Below are 8 sheets that contain sulfur. Their energy above the bulk and minimum direct gap come from calculations with LDA in SIESTA.

```
crystal,form,energy above the bulk (J/m²),minimum direct gap (eV)
SiS2,2 layers,0.24,1.9
MoTeS,single layer,0.41,1.5
Sn2SeS,4 layers,0.57,0.4
WS2,4 layers,0.30,1.9
Pt2SnSe3S3,single layer,0.36,1.4
WSeS,single layer,0.28,1.9
Mo2SeS3,2 layers,0.28,1.5
Bi2S2O,2 layers,0.62,0.6
```

Of all the crystals, Bi2S2O has the highest energy above the bulk (0.62 J/m²). SiS2 has the lowest energy above the bulk (0.24 J/m²). In most cases, a larger minimum direct gap goes with a lower energy above the bulk. There may be exceptions. An exception is WS2. Its minimum direct gap is larger than that of Mo2SeS3, at 1.9 eV against 1.5 eV. Its energy above the bulk is higher, though, at 0.30 J/m² against 0.28 J/m².